The table below lists the density and effective electron mass of 13 crystals of three elements. All values were calculated with vdW-DF-C09 in SIESTA.

```
crystal          structure  density (g/cm³)  electron mass (mₑ)
Cd3TeSe2             I-4m2             5.66               0.049
Sn4Se3S                 Pm             5.96               0.136
AlInO3                  Cm             5.67               0.240
Ge2SnO6               C2/c             5.08               0.295
CdTiO3              I4/mcm             6.30               0.320
Al5As2P3               R3m             2.87               0.327
SrTiO3    cubic perovskite             5.13               0.536
MoSeS                P-6m2             6.10               0.651
AgBiCl4               C2/m             4.82               0.727
HfPtSi        half-Heusler            11.99               1.022
BaSnO2              P4/nmm             6.26               1.032
HfI2F2                Cmmm             5.10               1.096
TiSi4C5              I-4m2             3.30               1.425
```

The effective electron mass ranges from 0.049 mₑ for Cd3TeSe2 to 1.425 mₑ for TiSi4C5. Sorting the table by the density leaves the effective electron mass without any clear pattern. Although the density of CdTiO3 (6.30 g/cm³) is close to that of BaSnO2 (6.26 g/cm³), their effective electron masses are well apart, at 0.320 mₑ and 1.032 mₑ.